**Crystals that contain bismuth compared by static permittivity, maximum zone-centre phonon frequency without LO shift and effective electron mass**

Values for static permittivity, maximum zone-centre phonon frequency without LO shift and effective electron mass of 11 crystals that contain bismuth come from r2SCAN calculations run in the unnamed plane-wave code. Mean atomic masses are from the formulas, not from the runs.

```
crystal,structure,mean atomic mass (u),static relative permittivity,"max. phonon at Γ, no LO shift (cm⁻¹)",electron mass (mₑ)
NaTi2BiO6,R3,42.37,78.7,817,1.52
NaZr2BiO6,R3,51.04,34.1,775,0.66
NbBiO4,P2/c,60.98,61.6,741,1.30
Sr2ScBiO6,R-3,52.52,33.5,714,0.63
Ca2ScBiO6,R-3,43.01,37.1,694,0.77
CaBiAsO6,P312,46.66,11.3,663,0.45
BaBiAsO6,P312,57.47,11.6,658,0.50
SrBiSbO6,P312,57.15,9.8,643,0.47
LiBiO3,R-3,52.78,13.3,563,0.39
RbBiF6,R-3,51.05,5.4,553,1.16
BiBrO,Pnma,101.63,25.1,497,0.59
```

Where the maximum zone-centre phonon frequency without LO shift is higher, the static permittivity is mostly higher as well. Compare CaBiAsO6 and BiBrO: the maximum zone-centre phonon frequency without LO shift of CaBiAsO6 is higher (663 cm⁻¹ against 497 cm⁻¹), while its static permittivity is lower (11.3 against 25.1). The static permittivity ranges from 5.4 for RbBiF6 to 78.7 for NaTi2BiO6.